# Sheets that contain sulfur: layer spacing, energy above the bulk and mean nearest-neighbour distance

Each of the 15 sheets that contain sulfur in the table was calculated with SevenNet-0+D3(BJ) in SevenNet 0.13.0, and the rows give the resulting layer spacing, energy above the bulk and mean nearest-neighbour distance.

| crystal | form | layer spacing (Å) | energy above the bulk (J/m²) | mean nearest-neighbour distance (Å) |
|---|---|---|---|---|
| Sb2Te2S | 3 layers | 9.7760 | 0.444 | 2.8995 |
| InBi2SbTe4S2 | 2 layers | 9.7736 | 0.409 | 2.8685 |
| Bi4Se3S3 | 2 layers | 9.3390 | 0.360 | 2.8140 |
| BiSbS3 | 3 layers | 9.0822 | 0.384 | 2.6469 |
| In3Se2S | 2 layers | 8.3673 | 0.284 | 2.5963 |
| Al2SeS | 3 layers | 8.1030 | 0.290 | 2.3732 |
| GaInS2 | 3 layers | 7.9460 | 0.292 | 2.4419 |
| GaS | 4 layers | 7.6927 | 0.302 | 2.3403 |
| MoTeS | 3 layers | 6.3474 | 0.647 | 2.5117 |
| MoS2 | 3 layers | 5.8909 | 0.508 | 2.4032 |
| HfSnSe2S2 | 3 layers | 5.8276 | 0.357 | 2.5914 |
| HfS2 | 5 layers | 5.7272 | 0.443 | 2.5376 |
| ZrS2 | 3 layers | 5.6770 | 0.437 | 2.5659 |
| HgSO4 | 2 layers | 4.8432 | 0.656 | 1.6104 |
| PtS2 | 3 layers | 4.7526 | 0.624 | 2.3940 |

As a rule, where the mean nearest-neighbour distance is larger, the layer spacing is larger too. ZrS2 and Al2SeS go against this tendency: ZrS2 has the larger mean nearest-neighbour distance (2.5659 Å against 2.3732 Å), yet its layer spacing is smaller, 5.6770 Å against 8.1030 Å. Of all crystals in the table, Sb2Te2S has the largest mean nearest-neighbour distance, at 2.8995 Å, and HgSO4 the smallest, at 1.6104 Å.